### Table of mean nearest-neighbour distance, electron affinity and minimum direct gap for films that contain vanadium

For 12 films that contain vanadium, the mean nearest-neighbour distance, electron affinity and minimum direct gap were calculated with r2SCAN, using the unnamed plane-wave code, and the results are collected in the table.

```
crystal       crystal structure    film  mean nearest-neighbour distance (Å)  electron affinity (eV)  minimum direct gap (eV)
VTlO3(010)                 Pbcm  21.9 Å                                1.902                   4.196                      3.0
ScVO4(101)               I4_1/a   4.4 Å                                1.754                   4.026                      3.8
TaVO5(010)               P2_1/m   5.6 Å                                1.760                   4.796                      2.6
BiVO4(100)             I4_1/amd   7.3 Å                                1.789                   4.243                      3.4
YVO4(101)                I4_1/a   9.1 Å                                1.798                   2.905                      3.5
Mg2V2O7(110)               C2/m   5.0 Å                                1.760                   4.660                      3.2
V2Cd2O7(110)               C2/m  11.1 Å                                1.798                   4.424                      3.2
Ca2VN3(001)                C2/c  17.2 Å                                1.981                   2.741                      1.9
V2O5(100)                  Pmmn   7.1 Å                                1.662                   5.687                      2.4
NbVO5(010)                   Cm   7.4 Å                                1.726                   4.956                      2.4
Na3VO4(100)               I-42m   7.5 Å                                1.888                   3.135                      2.6
LuVO4(110)             I4_1/amd   5.0 Å                                1.787                   4.494                      3.4
```

In the electron affinity column, the top value is found for V2O5(100) and the bottom value for Ca2VN3(001), 5.687 eV and 2.741 eV respectively. In most pairs of crystals, the one with the larger electron affinity has the smaller mean nearest-neighbour distance. The electron affinity of V2Cd2O7(110) is larger than that of ScVO4(101), 4.424 eV compared with 4.026 eV, and still its mean nearest-neighbour distance is larger: 1.798 Å for V2Cd2O7(110), 1.754 Å for ScVO4(101).